### Magnesium vacancies: outward shift of the neighbours and defect formation energy

For 11 magnesium vacancies, the outward shift of the neighbours and defect formation energy were calculated with PBEsol in VASP, and the results are collected in the table.

```
crystal	crystal structure	defect	mean outward shift of neighbours (Å)	defect formation energy (eV)
MgZn	P6_3/mmc	Mg vacancy (6-fold site), cell of 35 atoms	-0.170	0.3
Mg2TaMoO6	R3	Mg vacancy (site 1 of 2), cell of 39 atoms	0.153	2.6
MgSi2B2	Pnnm	Mg vacancy, cell of 29 atoms	-0.021	2.4
CaMgSi	Pnma	Mg vacancy, cell of 23 atoms	0.052	1.9
KMgH3	cubic perovskite	Mg vacancy, cell of 39 atoms	0.128	5.4
MgCdHgSe3	P3m1	Mg vacancy, cell of 23 atoms	-0.141	4.5
Mg3Zn4O7	R3m	Mg vacancy (site 2 of 3), cell of 41 atoms	0.287	8.5
Mg2Sn	antifluorite	Mg vacancy, cell of 23 atoms	-0.029	1.3
Mg5CdO6	C2/m	Mg vacancy (site 2 of 3), cell of 23 atoms	0.149	7.8
MgZn3O4	Pmm2	Mg vacancy, −1% biaxial strain in the (001) plane, cell of 31 atoms	0.188	8.1
MgZnO2	Cm	Mg vacancy (site 2 of 3), cell of 35 atoms	0.238	8.4
```

On the whole, the defect formation energy and the outward shift of the neighbours rise together: where the defect formation energy is higher, the outward shift of the neighbours is mostly larger too. The trend does not hold everywhere. Compared with the Mg vacancy in CaMgSi, the Mg vacancy in MgCdHgSe3 has a higher defect formation energy (4.5 eV against 1.9 eV), but its outward shift of the neighbours is smaller (-0.141 Å against 0.052 Å).

Taking the 5 crystals that contain oxygen as a group, their mean defect formation energy is 7.1 eV. The remaining crystals average 2.6 eV. The defect formation energy ranges from 0.3 eV for the Mg vacancy in MgZn to 8.5 eV for the Mg vacancy in Mg3Zn4O7. Each defect is neutral, and its energy is given for exchange of atoms with the pure elements.